For 11 crystals of space group I4/mcm, the elastic constant C12, elastic constant C33 and elastic constant C13 were computed with PBEsol, using Quantum ESPRESSO. The results are given in the table.

\begin{tabular}{lrrr}
\hline
crystal & C12 (GPa) & C33 (GPa) & C13 (GPa) \\
\hline
KHBr2 & 14.0 & 17 & 7.02 \\
KHCl2 & 15.7 & 22 & 8.21 \\
KClF4 & 17.5 & 37 & 16.60 \\
CsHF2 & 19.2 & 41 & 14.03 \\
KHF2 & 25.2 & 49 & 15.06 \\
NaHF2 & 45.2 & 66 & 11.02 \\
Sc2Fe & 78.9 & 156 & 62.17 \\
Al2Cu & 77.6 & 198 & 66.08 \\
PdSi2 & 91.6 & 232 & 103.13 \\
Ti2Fe & 183.3 & 269 & 99.62 \\
BaZrO3 & 94.8 & 320 & 94.65 \\
\hline
\end{tabular}

The elastic constant C33 and the elastic constant C13 tend to go together in this table: a higher elastic constant C33 usually comes with a higher elastic constant C13. The trend does not hold for NaHF2 and KClF4. The elastic constant C33 is 66 GPa for NaHF2 and 37 GPa for KClF4, while the elastic constant C13 is 11.02 GPa and 16.60 GPa respectively, so the elastic constant C13 of NaHF2 is lower. Of the crystals in the table, 5 contain hydrogen. Their mean elastic constant C13 is 11.07 GPa, while the others average 73.71 GPa.